Calculations with WC in GPAW provided the ionisation energy and electron affinity of 8 films with (010) faces that contain oxygen, which are listed in the table below. The geometries had been optimized with PBE prior to the calculations reported here.

```
crystal       crystal structure    film  ionisation energy (eV)  electron affinity (eV)
HfTiO4(010)              P2_1/c   9.5 Å                   7.624                     4.8
GeO2(010)                  Pbcn   5.4 Å                   7.567                     6.1
Ge2N2O(010)              Cmc2_1   5.8 Å                   6.338                     4.7
MgZn3O4(010)               Amm2   7.9 Å                   5.923                     5.8
TeO2(010)            P2_12_12_1  10.2 Å                   5.831                     3.0
Ta2O5(010)                 Cmmm  19.7 Å                   5.671                     4.8
Pb2O3(010)               P2_1/c  11.5 Å                   5.107                     4.2
TaNO(010)                P2_1/c   5.1 Å                   3.338                     2.6
```

The table shows a tendency for the ionisation energy to be higher in crystals whose electron affinity is larger. The comparison of MgZn3O4(010) with HfTiO4(010) departs from the trend: the electron affinity is 5.8 eV for MgZn3O4(010) and 4.8 eV for HfTiO4(010), but the ionisation energy is 5.923 eV and 7.624 eV, so MgZn3O4(010) has the lower value. The ionisation energy ranges from 3.338 eV for TaNO(010) to 7.624 eV for HfTiO4(010).